### Calculated formation energy and density for crystals that contain titanium

VASP 6.6.1 calculations with PBEsol gave the formation energy and density of the 10 crystals that contain titanium set out in the table. No calculation was needed for the mean atomic mass, which is fixed by the formula.

| crystal | structure | formation energy (eV/atom) | density (g/cm³) | mean atomic mass (u) |
|---|---|---|---|---|
| Ti3SiS8 | C2/m | -1.03 | 3.3 | 36 |
| ZrTi2SnS8 | C2/m | -1.11 | 3.7 | 47 |
| Zr2TiNbSi8 | Amm2 | -0.66 | 5.0 | 46 |
| Ti3Al2Mo | P-3m1 | -0.38 | 5.2 | 49 |
| BaSrTiMnO6 | Pmmm | -2.79 | 6.0 | 42 |
| TiRuO3 | R3c | -2.12 | 6.5 | 39 |
| Ba4ZrHfTi2O12 | I4/mmm | -3.35 | 6.8 | 55 |
| ZrHf2Ti3Al2Ni | Pm | -0.28 | 7.4 | 78 |
| TiAl3CuPt | Amm2 | -0.56 | 7.5 | 65 |
| TiRuMo2CN | Pmm2 | -0.41 | 8.7 | 61 |

Of the crystals listed, TiRuMo2CN has the highest density, at 8.7 g/cm³, whilst Ti3SiS8 has the lowest, at 3.3 g/cm³. Density and mean atomic mass broadly go together here: a higher density usually comes with a higher mean atomic mass. TiRuO3 goes against this: its density is higher than that of ZrTi2SnS8 (6.5 g/cm³ against 3.7 g/cm³), yet its mean atomic mass is lower (39 u against 47 u). ZrTi2SnS8 is less dense than TiRuO3 despite its heavier atoms, because they take up more room (21.0 Å³ per atom against 10.0 Å³). A further case: TiRuMo2CN has a higher density than ZrHf2Ti3Al2Ni (8.7 g/cm³ as opposed to 7.4 g/cm³), and yet the mean atomic mass of TiRuMo2CN, 61 u, is lower than that of ZrHf2Ti3Al2Ni, 78 u. Although the atoms of ZrHf2Ti3Al2Ni are heavier than those of TiRuMo2CN, ZrHf2Ti3Al2Ni comes out less dense. The reason is volume per atom: 17.5 Å³ against 11.7 Å³.